**Calculated densities of states near the Fermi level of crystals that contain tungsten**

We computed the densities of states near the Fermi level of 8 crystals that contain tungsten with WC in Quantum ESPRESSO. The values are listed below. We did not relax the structures again. They had already been relaxed with PBE. The column with the mean atomic mass contains no calculated values. These follow from the formula of each crystal.

```
crystal,structure,mean atomic mass (u),DOS within 0.2 eV of the Fermi level (states/eV per atom)
HfWSi4,C2/m,79.11,0.290
ZrHfW4,F-43m,167.51,0.438
Al4W,I4/m,58.35,0.518
TiW3CN3,P3m1,81.68,0.520
TiWN2,R-3m,64.93,0.538
WMo2,Fmmm,125.25,0.550
Ta3Ru5W2,P2/m,141.59,0.627
RuWN2,P4/mmm,78.23,0.772
```

Of all entries, RuWN2 shows the highest density of states near the Fermi level, at 0.772 states/eV per atom, while HfWSi4 shows the lowest density of states near the Fermi level, at 0.290 states/eV per atom. The density of states near the Fermi level does not follow the mean atomic mass in any obvious way here. If the table is split into the 3 crystals that contain nitrogen and the others, the mean density of states near the Fermi level is 0.610 states/eV per atom for the first group and 0.485 states/eV per atom for the second.